### Results on electron affinity, ionisation energy and minimum direct gap for films with (101) faces

Calculations with PBE in GPAW 26.7.0 have now been completed for 9 films with (101) faces, and the table presents the resulting electron affinity, ionisation energy and minimum direct gap.

| crystal | crystal structure | film | electron affinity (eV) | ionisation energy (eV) | minimum direct gap (eV) |
|---|---|---|---|---|---|
| Bi2SeO2(101) | I4/mmm | 7.5 Å | 3.067 | 4.77 | 1.9 |
| Bi2SO2(101) | I4/mmm | 7.4 Å | 2.929 | 4.97 | 2.0 |
| NaGaSe2(101) | I4/mcm | 7.4 Å | 3.486 | 5.43 | 1.9 |
| MgZnO2(101) | I4_1/amd | 7.7 Å | 4.030 | 5.45 | 1.9 |
| PtS(101) | P4_2/mmc | 15.3 Å | 5.068 | 5.45 | 0.4 |
| Li2PdH4(101) | I4/mmm | 3.7 Å | 3.073 | 5.59 | 2.7 |
| In2CdSe4(101) | I-42m | 15.9 Å | 4.900 | 5.75 | 0.9 |
| ZnIn2Se4(101) | I-42m | 5.2 Å | 4.816 | 6.20 | 1.6 |
| HfO2(101) | P4_2/nmc | 11.9 Å | 2.625 | 6.75 | 4.3 |

The largest minimum direct gap in the table belongs to HfO2(101) (4.3 eV), the smallest to PtS(101) (0.4 eV). On the whole, electron affinity and minimum direct gap move in opposite directions across the table, although individual crystals depart from this. Li2PdH4(101) and Bi2SeO2(101) form an exception: the larger electron affinity belongs to Li2PdH4(101) (3.073 eV, compared with 3.067 eV), whereas its minimum direct gap (2.7 eV) is larger than that of Bi2SeO2(101) (1.9 eV). For the 4 entries that contain oxygen, the mean minimum direct gap amounts to 2.5 eV, as against 1.5 eV for the remainder.